**Calculated maximum gap near the Fermi level and maximum atomic spin moment for point defects in crystals that contain nitrogen**

The table below gives the maximum gap near the Fermi level and maximum atomic spin moment of 7 point defects in crystals that contain nitrogen, calculated with rev-vdW-DF2 in VASP. The structures used here had already been relaxed with another method, r2SCAN.

| crystal | crystal structure | defect | max. gap near the Fermi level (eV) | max. spin moment of an atom (μB) |
|---|---|---|---|---|
| Ag3SeNO3 | R3c | Ge-doped, cell of 32 atoms | 0.526 | 0.00 |
| MgGeN2 | Pna2_1 | In-doped, cell of 32 atoms | 2.425 | 0.14 |
| YScInN3 | I4mm | C-doped, cell of 30 atoms | 0.375 | 0.27 |
| ScAl5N6 | R3 | N vacancy (site 2 of 4), cell of 23 atoms | 1.359 | 0.29 |
| Mg3N2 | P6_3/mmc | C-doped, cell of 70 atoms | 0.770 | 0.31 |
| Hf3N4 | I-43d | Ir-doped, cell of 28 atoms | 0.501 | 0.40 |
| Sc3AlGa2N6 | Cm | Ga vacancy (site 2 of 2), cell of 35 atoms | 1.904 | 0.45 |

If we sort the table by maximum atomic spin moment, the Ga vacancy in Sc3AlGa2N6 comes out on top with 0.45 μB and Ge-doped Ag3SeNO3 at the bottom with 0.00 μB. Knowing the maximum gap near the Fermi level of a crystal here tells you little about its maximum atomic spin moment.